Electron affinity and minimum direct gap: values for films with (100) faces

Listed here are 7 films with (100) faces with their electron affinity and minimum direct gap. The values were calculated with optB88-vdW, using SIESTA. Structural relaxation had been carried out earlier with r2SCAN.

```
crystal             crystal structure             film  electron affinity (eV)  minimum direct gap (eV)
YClO(100)                      P4/nmm            3.9 Å                   2.205                    5.204
LiC(100)                         Immm            9.1 Å                   2.717                    3.526
Sr2TiSnO6(100)                 P4/mbm           11.3 Å                   3.873                    2.314
Ge(100)                      P4_32_12  5.9 Å, H-capped                   3.891                    1.431
Mg2Cd2HgTeSe4(100)                 C2            9.7 Å                   4.846                    1.308
AlIn2As3(100)                   I-4m2            8.4 Å                   3.930                    1.145
AlGa4As5(100)                    Imm2            6.0 Å                   4.769                    0.656
```

Of the crystals listed, Mg2Cd2HgTeSe4(100) has the largest electron affinity, at 4.846 eV, and YClO(100) the smallest, at 2.205 eV. There is a general tendency for the electron affinity to be smaller in crystals with a larger minimum direct gap. Compared with AlIn2As3(100), Mg2Cd2HgTeSe4(100) has the larger minimum direct gap (1.308 eV against 1.145 eV) and yet the larger electron affinity (4.846 eV against 3.930 eV).